VASP 6.6.1 calculations with PBEsol gave the band gap, mean nearest-neighbour distance and formation energy of the 21 crystals that contain lead set out in the table. The mean atomic mass is not a calculated result. It follows directly from the formula. Measured band gaps are usually larger than those obtained with PBEsol.

\begin{tabular}{lrrrrr}
\hline
crystal & structure & band gap (eV) & mean nearest-neighbour distance (Å) & mean atomic mass (u) & formation energy (eV/atom) \\
\hline
La8Sn5Pb & I-4 & 0.00 & 3.2247 & 136.6 & -0.77 \\
In2Pb & antifluorite & 0.00 & 3.1395 & 145.6 & 0.15 \\
Cs2Pb2Br3Cl3 & Fmmm & 1.50 & 3.0869 & 102.6 & -1.47 \\
GePb2 & fluorite & 0.00 & 3.0651 & 162.3 & 0.14 \\
Cs2HgPbBr6 & P4/mmm & 0.00 & 3.0202 & 115.3 & -1.27 \\
Li2SnPb & Heusler & 0.00 & 3.0043 & 84.9 & -0.33 \\
SnPbPCl & R3m & 0.00 & 2.8774 & 98.1 & -0.40 \\
La2InSi2Pb & Imm2 & 0.00 & 2.8202 & 109.3 & -0.44 \\
Pb3AsN & Pnma & 0.00 & 2.6006 & 142.1 & 0.36 \\
Ta2SnPbS4 & P-3m1 & 0.00 & 2.5565 & 102.0 & -0.94 \\
SiPbAs2 & P3m1 & 0.00 & 2.5261 & 96.3 & 0.26 \\
SiPb2C & P-4m2 & 0.00 & 2.4355 & 113.6 & 1.10 \\
Cu2GePbS4 & I-4 & 0.49 & 2.3452 & 66.9 & -0.29 \\
TiPbN2 & P-6m2 & 0.00 & 2.2206 & 70.8 & 0.07 \\
CaPbO3 & I4/mcm & 0.16 & 2.2097 & 59.1 & -1.73 \\
Sr2SnPbO6 & Pmm2 & 0.00 & 2.1669 & 59.7 & -1.99 \\
SnPbO3 & Amm2 & 1.18 & 2.1043 & 74.8 & -1.48 \\
Zr2TiPb3O9 & P3m1 & 2.78 & 2.0740 & 66.4 & -2.51 \\
SrTi2PbO6 & Pmm2 & 2.05 & 2.0279 & 48.7 & -2.85 \\
RuPbO4 & P-42\_1m & 0.00 & 1.9684 & 62.0 & -1.03 \\
PbSO3 & P2\_1/m & 3.27 & 1.7482 & 57.5 & -1.39 \\
\hline
\end{tabular}

There is a general tendency in the table for a higher mean atomic mass to go with a larger mean nearest-neighbour distance, although it does not hold for every pair. Compare SiPb2C and Li2SnPb. Although SiPb2C has the higher mean atomic mass (113.6 u, with 84.9 u for Li2SnPb), its mean nearest-neighbour distance is smaller, at 2.4355 Å against 3.0043 Å. Of the crystals listed, La8Sn5Pb has the largest mean nearest-neighbour distance, at 3.2247 Å, whilst PbSO3 has the smallest, at 1.7482 Å.